Here are 11 crystals of space group I4_1/amd. Their densities of states near the Fermi level were calculated with LDA in FLEUR. Geometries come from an earlier relaxation with PBEsol. Only the mean atomic mass is not a calculated value. It follows from the formula.

| crystal | DOS within 0.2 eV of the Fermi level (states/eV per atom) | mean atomic mass (u) |
|---|---|---|
| Sn | 0.471 | 119 |
| ZrTaC2 | 0.276 | 74 |
| HfNbC2 | 0.273 | 74 |
| ZrHfC2 | 0.140 | 73 |
| Ge | 0.392 | 73 |
| Li2AgSn2 | 0.247 | 72 |
| Mo2N | 0.678 | 69 |
| HfTiC2 | 0.144 | 63 |
| MoB | 0.335 | 53 |
| ZrTiC2 | 0.153 | 41 |
| Si | 0.354 | 28 |

The highest density of states near the Fermi level belongs to Mo2N (0.678 states/eV per atom) and the lowest to ZrHfC2 (0.140 states/eV per atom). There is no clear relation between the density of states near the Fermi level and the mean atomic mass in this table. Averaged over the 5 crystals that contain carbon, the density of states near the Fermi level is 0.197 states/eV per atom, against 0.413 states/eV per atom for the rest.